None of the numbers in this table were measured. They are the densities of states near the Fermi level of 13 crystals of two elements, computed with LDA in SIESTA. Before these calculations, each structure was relaxed with another method, PBE. One column is different in kind: the mean atomic mass is simply worked out from the formula of each crystal.

| crystal | DOS within 0.2 eV of the Fermi level (states/eV per atom) | mean atomic mass (u) |
|---|---|---|
| CoAg (P-3m1) | 0.6 | 83.4 |
| TiPd5 (F-43m) | 0.8 | 96.7 |
| Ta4C5 (I4/m) | 0.4 | 87.1 |
| FeSb2 (Pnnm) | 0.9 | 99.8 |
| MgW (Cmmm) | 0.6 | 104.1 |
| NbN (WC type) | 0.1 | 53.5 |
| Nb3Mo4 (C2/m) | 0.5 | 94.6 |
| WMo4 (I4/mmm) | 1.0 | 113.5 |
| MgAl2 (Cmcm) | 0.4 | 26.1 |
| Ge7C (P-43m) | 0.1 | 65.1 |
| TaC (R3m) | 0.4 | 96.5 |
| Si4C (C2/m) | 0.3 | 24.9 |
| MoP2 (C2/m) | 0.2 | 52.6 |

Compare TiPd5 and TaC. Their mean atomic mass hardly differs, at 96.7 u and 96.5 u, while their density of states near the Fermi level is clearly apart, at 0.8 states/eV per atom and 0.4 states/eV per atom. The mean atomic mass and the density of states near the Fermi level are broadly linked, in that crystals with a higher mean atomic mass mostly show a higher density of states near the Fermi level. One exception is Ge7C. Its mean atomic mass of 65.1 u is higher than the 26.1 u of MgAl2, but its density of states near the Fermi level, at 0.1 states/eV per atom, is lower than that of MgAl2, at 0.4 states/eV per atom. A further exception appears with TaC and CoAg. The mean atomic mass of TaC is higher, at 96.5 u compared with 83.4 u for CoAg, but its density of states near the Fermi level, 0.4 states/eV per atom, is lower than that of CoAg, which is 0.6 states/eV per atom. The 4 crystals that contain carbon have a mean density of states near the Fermi level of 0.3 states/eV per atom, while the rest average 0.6 states/eV per atom.